We calculated the density, band gap and mean nearest-neighbour distance of 9 crystals that contain gallium with r2SCAN-L in VASP. The table collects the results. The mean atomic mass is not computed but derived from the chemical formula.

```
crystal         structure  mean atomic mass (u)  density (g/cm³)  band gap (eV)  mean nearest-neighbour distance (Å)
AlGa2InAs4          P-42m                    73             4.96           0.71                                 2.49
AlGaInAs3            I4mm                    73             5.54           0.00                                 2.54
Ga2Ag2TeSe3            C2                    90             5.62           0.64                                 2.52
AlGaInP3             I4mm                    51             4.36           0.00                                 2.43
GaSe          zinc blende                    74             4.30           0.00                                 2.65
AlGa2InP4           P-42m                    51             3.90           1.65                                 2.39
NbGaPt       half-Heusler                   119            10.73           0.58                                 2.62
Al2GaAs3             P3m1                    58             4.22           1.41                                 2.46
GaIn4B3Sb8           P3m1                    96             5.75           0.00                                 2.49
```

Where the mean atomic mass is higher, the density is mostly higher as well. One exception is GaSe, whose mean atomic mass (74 u) is higher than that of AlGa2InAs4 (73 u) while its density (4.30 g/cm³) is lower than that of AlGa2InAs4 (4.96 g/cm³). GaSe has the heavier atoms but also the larger volume per atom, 28.7 Å³ compared with 24.3 Å³ for AlGa2InAs4. This is why it is less dense than AlGa2InAs4.

Not all of these crystals are necessarily accessible in practice. Some exist only on paper, and the calculations do not settle this.